### Point defects in crystals that contain aluminium: calculated maximum gap near the Fermi level and maximum atomic spin moment

Calculations with LDA in VASP provided the maximum gap near the Fermi level and maximum atomic spin moment of 9 point defects in crystals that contain aluminium, which are listed in the table below. The crystal structures used in these calculations had previously been relaxed with PBE.

\begin{tabular}{lrrrr}
\hline
crystal & crystal structure & defect & max. gap near the Fermi level (eV) & max. spin moment of an atom (μB) \\
\hline
MnAlO3 & P-1 & Al vacancy, cell of 29 atoms & 0.43 & 3.383 \\
AlB2N3 & Cmc2\_1 & N interstitial, cell of 49 atoms & 3.26 & 0.420 \\
AlInCdO4 & R3m & In vacancy, cell of 27 atoms & 1.14 & 0.357 \\
Al2O3 & R-3c & Al vacancy, cell of 39 atoms & 5.45 & 0.352 \\
YAlO3 & R3 & 16.7\% P & 2.39 & 0.309 \\
AlCl3 & – & Si-doped, sheet, cell of 32 atoms & 2.65 & 0.281 \\
Al3InO6 & R3 & Hg-doped, cell of 40 atoms & 2.36 & 0.153 \\
Sc2AlN3 & P-3m1 & Sc vacancy (site 3 of 3), cell of 47 atoms & 0.62 & 0.080 \\
Al6AsP5 & Pmm2 & P vacancy (site 2 of 3), cell of 23 atoms & 0.57 & 0.056 \\
\hline
\end{tabular}

Among these crystals, the Al vacancy in Al2O3 has the largest maximum gap near the Fermi level, at 5.45 eV, and the Al vacancy in MnAlO3 the smallest, at 0.43 eV. The maximum atomic spin moment and the maximum gap near the Fermi level show no clear relation in this table. With a maximum atomic spin moment of 0.357 μB for the In vacancy in AlInCdO4 and 0.352 μB for the Al vacancy in Al2O3, the two crystals are almost equal in this respect. Their maximum gap near the Fermi level, however, is 1.14 eV and 5.45 eV.